# Computed work function, net spin moment per atom, mean nearest-neighbour distance and density of states near the Fermi level across films that contain nickel

This table gives the work function, net spin moment per atom, mean nearest-neighbour distance and density of states near the Fermi level of 6 films that contain nickel as calculated with PBEsol in the unnamed plane-wave code.

| crystal | crystal structure | film | work function (eV) | net moment per atom (μB) | mean nearest-neighbour distance (Å) | DOS within 0.2 eV of the Fermi level (states/eV per atom) |
|---|---|---|---|---|---|---|
| Fe5Co2Ni3(110) | P2/m | 4.3 Å | 4.9 | 1.90 | 2.385 | 1.0 |
| FeNi(001) | Pmma | 8.6 Å | 4.6 | 1.66 | 2.424 | 0.8 |
| Fe2Co3NiIr(100) | – | 10 Å, Ir at the surface | 5.3 | 1.56 | 2.434 | 1.1 |
| CoNiPd2(110) | Pmm2 | 10.6 Å | 5.1 | 0.84 | 2.474 | 1.2 |
| Ni4Pd(10-11) | R-3m | 8.8 Å | 4.9 | 0.61 | 2.404 | 1.6 |
| Ni3Au2(10-11) | R-3m | 9.4 Å | 5.1 | 0.33 | 2.468 | 1.4 |

The largest net spin moment per atom in this set belongs to Fe5Co2Ni3(110) (1.90 μB) and the smallest to Ni3Au2(10-11) (0.33 μB). The density of states near the Fermi level and the net spin moment per atom move mostly in opposite directions: a higher density of states near the Fermi level usually goes with a smaller net spin moment per atom.

Fe5Co2Ni3(110) and FeNi(001) go against this tendency: Fe5Co2Ni3(110) has the higher density of states near the Fermi level (1.0 states/eV per atom against 0.8 states/eV per atom), yet its net spin moment per atom is larger, 1.90 μB against 1.66 μB. For the 3 crystals that contain iron, the net spin moment per atom averages 1.71 μB. The others average 0.59 μB.